The table lists 9 films that contain selenium. For each one it gives the ionisation energy and minimum direct gap. All values were calculated with r2SCAN+rVV10 in VASP. The atom positions and cell shapes come from an earlier relaxation with PBEsol.

\begin{tabular}{lrrrr}
\hline
crystal & crystal structure & film & ionisation energy (eV) & minimum direct gap (eV) \\
\hline
Be3Te2Se(110) & – & 12 Å, Se at the surface & 5.43 & 2.44 \\
Rb2Se(111) & antifluorite & 9.2 Å & 3.20 & 2.31 \\
SnPb4Se5(100) & I4/mmm & 4.3 Å & 4.82 & 1.60 \\
Cd2SeS(110) & P4/mmm & 11.1 Å & 5.36 & 1.29 \\
GaInSe2(100) & Pmn2\_1 & 7.9 Å & 5.62 & 1.23 \\
GeSnTeSe(11-20) & R3m & 8.3 Å & 4.78 & 0.85 \\
Hg2TeSe(110) & Pmc2\_1 & 7.8 Å & 5.26 & 0.84 \\
TaSeN(001) & P2\_1/c & 5.6 Å & 5.86 & 0.80 \\
Ge2SnSe2S(11-20) & P3m1 & 5.9 Å & 4.66 & 0.74 \\
\hline
\end{tabular}

Knowing the ionisation energy of a crystal in this table tells you little about its minimum direct gap. Be3Te2Se(110) and Cd2SeS(110) nearly match in ionisation energy (5.43 eV and 5.36 eV). Their minimum direct gap values, 2.44 eV and 1.29 eV, are far apart.